We report the volume per atom and effective electron mass of 17 crystals of four elements. Every value results from a calculation with PBEsol in VASP 6.6.1.

| crystal | structure | volume per atom (Å³) | electron mass (mₑ) |
|---|---|---|---|
| YAl2GaO6 | R3 | 10.01 | 0.4 |
| Al4AgAu3O8 | Imm2 | 11.04 | 0.6 |
| ZrHf5N6O3 | Cm | 11.69 | 1.4 |
| AlGa4InN6 | P3 | 11.80 | 0.2 |
| AgGeBO4 | I-4 | 11.84 | 0.4 |
| Y2Sc3InN6 | P3m1 | 12.44 | 0.3 |
| YSc2InO6 | R3 | 12.52 | 0.5 |
| NaScHf2O6 | Pmm2 | 13.39 | 0.8 |
| YSc3In4N8 | P3m1 | 15.15 | 0.2 |
| InCu2BS4 | I-4 | 17.08 | 0.2 |
| YVNi2Sn2 | R3m | 18.42 | 0.7 |
| NaLi2LaP2 | P-3m1 | 18.65 | 0.4 |
| CsSeCN | Pnma | 27.10 | 0.8 |
| CsRbSCl6 | P4/nmm | 27.75 | 0.6 |
| NaLiTa2S6 | Amm2 | 28.73 | 0.7 |
| Cd3Pb3SeS5 | P3m1 | 29.35 | 0.7 |
| Cd5PbTeSe5 | Cm | 30.07 | 0.3 |

Cd5PbTeSe5 has the largest volume per atom in the table (30.07 Å³), and YAl2GaO6 has the smallest volume per atom (10.01 Å³). The effective electron mass and the volume per atom show no clear relation in this table. Averaged over the 3 crystals that contain selenium, the volume per atom is 28.84 Å³. The other crystals give a mean of 15.75 Å³.